Results for crystals of space group Fm-3m: densities of states near the Fermi level

Calculations with PBE in GPAW 26.7.0 gave the densities of states near the Fermi level listed here for 9 crystals of space group Fm-3m. The mean atomic mass was derived from the formula rather than computed.

| crystal | DOS within 0.2 eV of the Fermi level (states/eV per atom) | mean atomic mass (u) |
|---|---|---|
| Sr2MnCoO6 | 0.74 | 38.5 |
| Sr2NiWS6 | 0.45 | 61.0 |
| Sr2ZnWS6 | 0.27 | 61.7 |
| Cd3WS6 | 0.82 | 71.3 |
| NbSnPb2O6 | 0.45 | 72.2 |
| TaAuPb2O6 | 0.27 | 88.8 |
| Ag3Mo | 1.26 | 104.9 |
| Cs2TlAuBr6 | 0.34 | 114.7 |
| LiPt7 | 1.17 | 171.6 |

No clear relation between mean atomic mass and density of states near the Fermi level showed up in this table.